For 12 crystals of space group P2/m that contain nitrogen, the table gives the density, lattice parameter a and lattice parameter b. The calculations used PBE as implemented in VASP 6.6.1. The column for mean atomic mass is derived from the formula alone.

| crystal | density (g/cm³) | a (Å) | b (Å) | mean atomic mass (u) |
|---|---|---|---|---|
| Sc7AlN8 | 4.2 | 5.484 | 3.161 | 28.36 |
| Sc2AlGaN4 | 4.9 | 5.277 | 3.099 | 30.33 |
| Sc7GaN8 | 4.5 | 5.518 | 3.175 | 31.03 |
| YSc5N6 | 4.6 | 5.622 | 3.245 | 33.14 |
| Sc7InN8 | 4.8 | 5.564 | 3.216 | 33.85 |
| Zr3Ti3V2C4N4 | 6.1 | 5.401 | 3.122 | 38.95 |
| Sr3Mg3N4 | 3.5 | 5.844 | 3.916 | 39.18 |
| TiMo2N3 | 7.8 | 5.312 | 2.968 | 46.96 |
| Zr2HfN3 | 9.3 | 5.611 | 3.230 | 67.16 |
| Hf2TiN3 | 11.2 | 5.469 | 3.153 | 74.48 |
| ZrHf2NbN4 | 10.7 | 5.530 | 3.192 | 74.64 |
| HfTa2N3 | 14.6 | 5.478 | 3.148 | 97.07 |

The lattice parameter a and the lattice parameter b tend to rise together. TiMo2N3 and Sc2AlGaN4 go against this tendency. The lattice parameter a of TiMo2N3 is larger (5.312 Å against 5.277 Å), yet its lattice parameter b is smaller (2.968 Å against 3.099 Å). Of all entries, Sr3Mg3N4 has the largest lattice parameter b (3.916 Å). TiMo2N3 has the smallest (2.968 Å). In the series Sc7AlN8 3.161 Å, Sc7GaN8 3.175 Å, Sc7InN8 3.216 Å, the lattice parameter b increases at every step.